Here we have 15 crystals that contain silicon, and the table gives their minimum direct gaps as we calculate them with PBE in GPAW. We take the crystal structures as relaxed beforehand with PBEsol, and compute everything here on top of them. The mean atomic mass in the table doesn't come from the calculations. We get it straight from the formula.

| crystal | structure | mean atomic mass (u) | minimum direct gap (eV) |
|---|---|---|---|
| ZrSi4C5 | P3m1 | 26 | 1.048 |
| Si2GeSnO8 | Pm | 31 | 2.373 |
| Y2SiGeO7 | Cm | 36 | 4.622 |
| NaSi | C2/c | 26 | 1.267 |
| SiGeSn2O8 | C2 | 39 | 2.732 |
| SiSn3C4 | P-43m | 54 | 1.768 |
| Fe2Si3 | P-4c2 | 39 | 0.239 |
| Si3SnO8 | C2 | 28 | 3.595 |
| SiGeO4 | P6_3 | 27 | 4.651 |
| ZrSiO4 | P321 | 31 | 4.622 |
| HfSi2SnO8 | I-4 | 40 | 3.105 |
| ZrSiGeN4 | Cm | 35 | 0.298 |
| SiSn3O8 | C2/m | 43 | 1.385 |
| Ru2Si3 | P-4c2 | 57 | 0.368 |
| TiSi3C4 | P3m1 | 23 | 1.111 |

Knowing the minimum direct gap of a crystal here tells us little about its mean atomic mass. If we scan the minimum direct gap column, SiGeO4 comes out on top and Fe2Si3 ends up at the bottom. If we split the table, the 8 crystals that contain oxygen average 3.386 eV in minimum direct gap, while the rest average 0.871 eV.